Table of volume per atom, effective electron mass and density for crystals that contain fluorine

Calculations with LAK in VASP gave the volume per atom, effective electron mass and density of 16 crystals that contain fluorine, which are listed in the table. No calculation was needed for the mean atomic mass, which followed from the formula.

```
crystal           structure  volume per atom (Å³)  electron mass (mₑ)  density (g/cm³)  mean atomic mass (u)
PbF2               P4_12_12                18.001                 0.7              7.5                    82
CsPbF3                  R3c                22.246                 0.9              5.9                    79
CsF               rock salt                27.112                 0.4              4.7                    76
CsSnF3                  R3c                22.598                 0.7              4.5                    62
BaF2               fluorite                20.055                 0.5              4.8                    58
CuBiF4                 R-3m                14.424                 0.9              6.7                    58
Rb2ClF               P4/mmm                30.013                 0.5              3.1                    56
LaLuF6                 P2/m                15.681                 0.6              5.7                    53
BaHF           half-Heusler                20.862                 1.5              4.2                    52
RbF               rock salt                22.084                 0.5              3.9                    52
KSrGeO3F              P-6m2                19.332                 0.5              3.3                    38
Rb2CaMgF6             Fm-3m                15.217                 0.5              3.8                    35
CsKSiF6               F-43m                17.059                 0.5              3.4                    35
RbMgF3     cubic perovskite                13.304                 0.5              4.2                    33
MgF2                 rutile                10.718                 0.5              3.2                    21
KHF2                 I4/mcm                12.774                 0.6              2.5                    20
```

PbF2 came out with the highest density (7.5 g/cm³), while KHF2 had the lowest (2.5 g/cm³). In most pairs of crystals, the one with the higher density also had the higher mean atomic mass. Not every pair followed it. RbMgF3 had a higher density than Rb2ClF (4.2 g/cm³ against 3.1 g/cm³), but a mean atomic mass of 33 u, which was lower than the 56 u of Rb2ClF. The volume per atom of Rb2ClF is 30.013 Å³, while that of RbMgF3 is 13.304 Å³. This is why Rb2ClF ends up less dense than RbMgF3, even though its atoms are heavier on average. The 3 crystals that contain potassium had a mean density of 3.1 g/cm³, the others one of 4.8 g/cm³.